### Table: shear modulus and formation energy of crystals that contain ruthenium

For 6 crystals that contain ruthenium, the shear modulus and formation energy were calculated with MACE-MPA-0 using MACE. The results are tabulated below.

| crystal | structure | shear modulus (GPa) | formation energy (eV/atom) |
|---|---|---|---|
| Fe3RuW2 | Ama2 | 99 | 0.033 |
| Fe3Ni8Ru | C2/m | 102 | -0.027 |
| TaVRuW | F-43m | 95 | -0.116 |
| NiRu4Si10 | I4/m | 57 | -0.405 |
| NiRuSiGe | P1 | 74 | -0.411 |
| EuGaRu2As | I4mm | 48 | -0.561 |

The table showed a tendency for the shear modulus to be higher in crystals whose formation energy was higher. Against this tendency, the shear modulus of Fe3RuW2 (99 GPa) was lower than that of Fe3Ni8Ru (102 GPa), even though Fe3RuW2 had the higher formation energy (0.033 eV/atom against -0.027 eV/atom). At the top of the range for shear modulus stood Fe3Ni8Ru with 102 GPa, and at the bottom stood EuGaRu2As with 48 GPa.